These are calculated values, not measured ones: volume per atom and band gap on the k-point mesh for 14 crystals that contain oxygen, computed with PBE+U using VASP 6.6.1. A gap below 0.1 eV counts as zero.

```
crystal,volume per atom (Å³),gap on the k-point mesh (eV)
CsFeMo2O8 (P-3m1),20.0,2.51
BaMn2B2O7 (P1),16.1,0.68
Sr2NiP2O8 (C2/m),14.8,2.73
KV3Ge2O9 (P6_3/mmc),14.3,1.63
NaNiSi3O8 (P-1),13.5,1.93
NaLiV4O10 (Pm),13.1,1.17
MnFe3Ag3O8 (R-3m),12.4,0.92
Gd3Al5SnO14 (P321),12.3,3.74
VNiPb2O6 (C2/m),12.2,0.00
CaMn2PbO6 (Amm2),12.1,0.00
Fe3PO7 (R3m),12.0,2.69
Y2MnNiO6 (P2_1/c),11.2,1.88
NaVRhO4 (Pnma),10.7,0.00
DyV3B4O12 (R32),10.4,2.09
```

CsFeMo2O8 has the largest volume per atom in the table at 20.0 Å³, and DyV3B4O12 the smallest volume per atom at 10.4 Å³. I could not find a consistent link between the band gap on the k-point mesh and the volume per atom in these data.

Whether every one of these crystals can actually be made is not something these calculations tell you. Some are known only on paper.